A table of band gaps for crystals that contain chlorine

Here we look at 9 crystals that contain chlorine. Their band gaps, given in the table, come from calculations with LDA (VWN) carried out in FLEUR. Before these calculations, the structures were relaxed with PBE+D3(BJ), a different method. Note that the column for the mean atomic mass comes from the formula alone and not from the calculations. With LDA (VWN), calculated band gaps usually come out smaller than the measured values.

| crystal | band gap (eV) | mean atomic mass (u) |
|---|---|---|
| La2I3Cl3 (Amm2) | 1.8 | 95.61 |
| CdHgCl4 (P-4m2) | 1.6 | 75.80 |
| CuBiCl4 (C2/m) | 0.6 | 69.05 |
| Be2BiCl (P3m1) | 0.0 | 65.61 |
| In2BrClO2 (Pmm2) | 1.9 | 62.83 |
| CdCl2 (R-3m) | 3.1 | 61.10 |
| TiAsCl (P3m1) | 0.5 | 52.75 |
| ZrPCl (P3m1) | 1.7 | 52.55 |
| Zn2NCl (R3m) | 0.0 | 45.05 |

Sorting the crystals by mean atomic mass leaves the band gap scattered, so within this table the two are not clearly related.